Crystals of space group P-6m2 that contain arsenic compared by formation energy, lattice parameter a and density

For 12 crystals of space group P-6m2 that contain arsenic, we calculated the formation energy, lattice parameter a and density with LDA, using SIESTA 5.4.2, and collect the results here. Mean atomic masses come from the chemical formulas, not from the calculations.

```
crystal     mean atomic mass (u)  formation energy (eV/atom)  a (Å)  density (g/cm³)
K2ZnPbAs2                     83                       −0.20   4.65             4.76
ScIn2Bi2As                   128                       −0.16   4.61             6.31
ScIn2Sb2As                    99                       −0.20   4.56             5.09
ScIn2AsP2                     69                       −0.23   4.41             4.33
K2ZnHgAs2                     82                       −0.41   4.37             5.18
K2ZnCdAs2                     68                       −0.41   4.35             4.25
ScNbAs2                       72                       −1.01   3.63             6.55
TaAsI                        128                       −0.31   3.51             9.62
WAsI                         129                        0.24   3.36            10.31
WMoAs2I2                     114                        0.15   3.35             9.18
TaAsBr                       112                       −0.50   3.17             9.36
TaAsCl                        97                       −0.68   3.06             8.62
```

On the whole, entries whose lattice parameter a is larger show a lower density. ScIn2Bi2As runs against this trend: its lattice parameter a is larger than that of K2ZnCdAs2 (4.61 Å against 4.35 Å), yet its density, at 6.31 g/cm³, is higher than the 4.25 g/cm³ of K2ZnCdAs2.

Likewise, the density of TaAsI is higher than that of TaAsCl (9.62 g/cm³ against 8.62 g/cm³), even though TaAsI has the larger lattice parameter a, 3.51 Å compared with 3.06 Å. Taken as a group, the 3 crystals that contain tantalum have a mean lattice parameter a of 3.25 Å, while the others have one of 4.14 Å.